Below are the formation energy, bulk modulus, elastic constant C11 and elastic constant C33 for 8 crystals of four elements. All values come from PET-OMat-S calculations that I ran in UPET.

| crystal | formation energy (eV/atom) | bulk modulus (GPa) | C11 (GPa) | C33 (GPa) |
|---|---|---|---|---|
| Al5Ga3B2As10 (R3m) | -0.2124 | 70.5 | 127.7 | 155.99 |
| Zr3Hf2CN4 (I4mm) | -1.6589 | 236.2 | 420.4 | 494.79 |
| Cs4CuRhC4 (P-3m1) | 0.1548 | 29.9 | 30.8 | 198.57 |
| Al3NiCuRu (P3m1) | -0.5099 | 155.0 | 269.4 | 285.66 |
| ZrMn2Ru4Mo (R-3m) | -0.0993 | 209.1 | 329.3 | 337.56 |
| ZrHf2TiN4 (I4/mmm) | -1.7837 | 252.2 | 506.3 | 512.17 |
| AlGaIn3N5 (R3m) | -0.2760 | 136.1 | 234.7 | 295.06 |
| ZrWMo2N4 (P-3m1) | -0.6250 | 305.4 | 497.5 | 679.78 |

Crystals with a higher elastic constant C11 tend to have a lower formation energy, though not in every case. I find that ZrMn2Ru4Mo and AlGaIn3N5 break the tendency. ZrMn2Ru4Mo has the higher elastic constant C11 (329.3 GPa to 234.7 GPa), while its formation energy, -0.0993 eV/atom, is higher than that of AlGaIn3N5, -0.2760 eV/atom.